### Calculated minimum direct gaps for crystals that contain aluminium

I ran revPBE calculations in GPAW for 13 crystals that contain aluminium, and the table gives their minimum direct gaps. The crystal structures used here had been relaxed beforehand with r2SCAN. The mean atomic mass is fixed by the formula of each crystal, so it is not an output of the calculations.

| crystal | mean atomic mass (u) | minimum direct gap (eV) |
|---|---|---|
| Al2BN3 (P3m1) | 18 | 4.55 |
| ScAlCu2O4 (C2/m) | 33 | 2.07 |
| Al4AsP3 (Cm) | 34 | 1.77 |
| Al3As2P (I-4m2) | 44 | 1.87 |
| AlIn2N3 (Imm2) | 50 | 0.67 |
| Al5SbAs3P (Cm) | 51 | 1.19 |
| Hf2TaAlO8 (I-4) | 58 | 3.79 |
| AlIn2P3 (Imm2) | 58 | 1.44 |
| GaAlAs2 (R3m) | 62 | 1.00 |
| AlGaIn2As4 (Cm) | 78 | 0.35 |
| AlIn2As3 (Imm2) | 80 | 0.43 |
| Al4InSb5 (Cm) | 83 | 1.08 |
| AlIn2Sb3 (Imm2) | 104 | 0.28 |

Where the mean atomic mass is higher, the minimum direct gap is mostly smaller. Hf2TaAlO8 does not follow this: its mean atomic mass is higher than that of Al4AsP3 (58 u against 34 u), yet its minimum direct gap is larger (3.79 eV against 1.77 eV). The largest minimum direct gap in the table belongs to Al2BN3 (4.55 eV), the smallest to AlIn2Sb3 (0.28 eV). For the crystals that contain indium, 6 in all, the mean minimum direct gap comes to 0.71 eV, against 2.32 eV for the remaining ones.